Computed volume per atom and density across crystals of space group Cmcm

Calculated volume per atom and density are given for 9 crystals of space group Cmcm, using PBEsol as implemented in VASP. The mean atomic mass is not a calculated result but follows from the formula.

| crystal | volume per atom (Å³) | mean atomic mass (u) | density (g/cm³) |
|---|---|---|---|
| BaFe2S3 | 19.0 | 57.53 | 5.0 |
| ScGe | 18.6 | 58.79 | 5.3 |
| LaNiSi2 | 17.5 | 63.44 | 6.0 |
| MnSe | 18.1 | 66.95 | 6.1 |
| MgHfH3 | 10.0 | 41.16 | 6.8 |
| CoNi2B3 | 7.7 | 34.79 | 7.5 |
| Fe3NiB2 | 8.6 | 41.31 | 8.0 |
| AlCoRu | 12.5 | 62.33 | 8.3 |
| ZrTa2C3 | 11.5 | 81.53 | 11.8 |

In general, volume per atom falls as density rises in this set. For ZrTa2C3 and CoNi2B3, the trend is reversed: 11.8 g/cm³ against 7.5 g/cm³ in density, but 11.5 Å³ against 7.7 Å³ in volume per atom, so the volume per atom of ZrTa2C3 is larger. Although ZrTa2C3 has the larger volume per atom, it is the denser of the two. The reason is its higher mean atomic mass, 81.53 u against 34.79 u for CoNi2B3, since density equals mean atomic mass over volume per atom.